For 9 crystals that contain neodymium, the density and volume per atom were calculated with MACE-MPA-0 using MACE, and the results are collected in the table below.

```
crystal    structure  density (g/cm³)  volume per atom (Å³)
CaNdMg4        F-43m              2.8                 27.95
NdB6           Pm-3m              4.8                 10.27
LaNd            R-3m              6.5                 36.23
NdGdV2O6      P4/mmm              6.8                 12.11
NdTe       rock salt              7.0                 32.12
LaNdAg2O4      I-4m2              7.0                 16.63
Nd2HgSnO6     P4/mmm              7.9                 14.81
NdAgSn        P6_3mc              8.0                 25.58
NdAuPb        P6_3mc             11.5                 26.50
```

In this table, the density and the volume per atom show no clear relationship. Density follows directly from two quantities: the mean atomic mass in u and the volume per atom in Å³. Their ratio, multiplied by 1.6605, is the density in g/cm³. Some of the crystals considered here exist only on paper, and the calculations do not show which of them can be made.